Tabulated distance to the site's neighbours, maximum gap near the Fermi level and change in volume per atom of silver-doped crystals

Listed below are 15 silver-doped crystals together with their distance to the site's neighbours, maximum gap near the Fermi level and change in volume per atom, as calculated with r2SCAN using VASP.

| crystal | crystal structure | defect | mean distance to neighbours (Å) | max. gap near the Fermi level (eV) | change in volume (%) |
|---|---|---|---|---|---|
| Na2LiAlH6 | Fm-3m | Ag-doped, cell of 40 atoms | 1.9485 | 1.781 | 3.514 |
| AlCuO2 | P6_3/mmc | Ag-doped, cell of 32 atoms | 2.0197 | 2.092 | 1.350 |
| ZrO2 | P2_1/c | Ag-doped, cell of 24 atoms | 2.2241 | 3.024 | 0.854 |
| ZnS | P6_3mc | Ag-doped, cell of 36 atoms | 2.4724 | 2.337 | 0.859 |
| CdSnP2 | I-42d | Ag-doped, cell of 32 atoms | 2.4920 | 0.733 | −0.825 |
| CdZnS2 | P-4m2 | Ag-doped, cell of 32 atoms | 2.4989 | 1.747 | −0.784 |
| Na2SO4 | Fddd | Ag-doped, cell of 28 atoms | 2.4990 | 4.141 | 1.232 |
| MgGeAs2 | I-42d | Ag-doped, cell of 40 atoms | 2.5728 | 0.923 | −0.321 |
| LiGaSe2 | I-42d | Ag-doped, cell of 32 atoms | 2.6313 | 2.327 | 0.845 |
| Cd3TeSe2 | P6_3mc | Ag-doped, cell of 36 atoms | 2.6588 | 0.590 | −0.668 |
| CdAs2 | I4_122 | Ag-doped, cell of 24 atoms | 2.6597 | 0.606 | −0.606 |
| ZnTe | zinc blende | Ag-doped, cell of 32 atoms | 2.7353 | 1.669 | 0.422 |
| Mg2Si | antifluorite | Ag-doped, cell of 48 atoms | 2.7652 | 0.471 | −0.393 |
| PbTe | rock salt | Ag-doped, cell of 32 atoms | 3.1498 | 0.980 | −2.182 |
| KI | rock salt | Ag-doped, cell of 32 atoms | 3.3883 | 3.707 | −1.459 |

For most pairs of crystals, the one with the larger change in volume per atom has the smaller distance to the site's neighbours. The comparison of Ag-doped ZnTe with Ag-doped CdSnP2 departs from the trend: the change in volume per atom is 0.422 % for Ag-doped ZnTe and −0.825 % for Ag-doped CdSnP2, but the distance to the site's neighbours is 2.7353 Å and 2.4920 Å, so Ag-doped ZnTe has the larger value. A further exception is Ag-doped LiGaSe2 against Ag-doped CdZnS2: its change in volume per atom is larger (0.845 % against −0.784 %), yet its distance to the site's neighbours is larger (2.6313 Å against 2.4989 Å). Of all entries, Ag-doped Na2LiAlH6 shows the largest change in volume per atom and Ag-doped PbTe the smallest, with values of 3.514 % and −2.182 %.